13 films with (111) faces, mean nearest-neighbour distance and surface energy. All values calculated with PET-OMAD-S in UPET 0.3.1.

| crystal | crystal structure | film | mean nearest-neighbour distance (Å) | surface energy (J/m²) |
|---|---|---|---|---|
| PtSn2(111) | fluorite | 15.1 Å | 2.758 | 0.61 |
| W(111) | bcc | 3.6 Å | 2.486 | 3.70 |
| K(111) | bcc | 16.8 Å | 4.413 | 0.11 |
| YIn3(111) | Cu3Au type | 10.5 Å | 3.155 | 0.77 |
| Ta(111) | bcc | 8.5 Å | 2.696 | 2.83 |
| Ag(111) | fcc | 11.7 Å | 2.854 | 0.98 |
| HfAl3(111) | Cu3Au type | 21.1 Å | 2.834 | 1.21 |
| YGa3(111) | Cu3Au type | 9.7 Å | 2.893 | 0.96 |
| Pt(111) | fcc | 20.5 Å | 2.763 | 1.59 |
| Rh(111) | fcc | 8.7 Å | 2.623 | 2.17 |
| Au3Pd(111) | Cu3Au type | 4.7 Å | 2.789 | 1.15 |
| MgAg3(111) | Cu3Au type | 7.1 Å | 2.859 | 0.95 |
| Au(111) | bcc | 4.8 Å | 2.711 | 1.22 |

The table shows a tendency toward a smaller mean nearest-neighbour distance in crystals with a higher surface energy. Ag(111) and PtSn2(111) depart from this. The surface energy of Ag(111) is higher (0.98 J/m² against 0.61 J/m²), but its mean nearest-neighbour distance is larger (2.854 Å against 2.758 Å). The mean nearest-neighbour distance of K(111), 4.413 Å, is the largest in the table. That of W(111), 2.486 Å, is the smallest.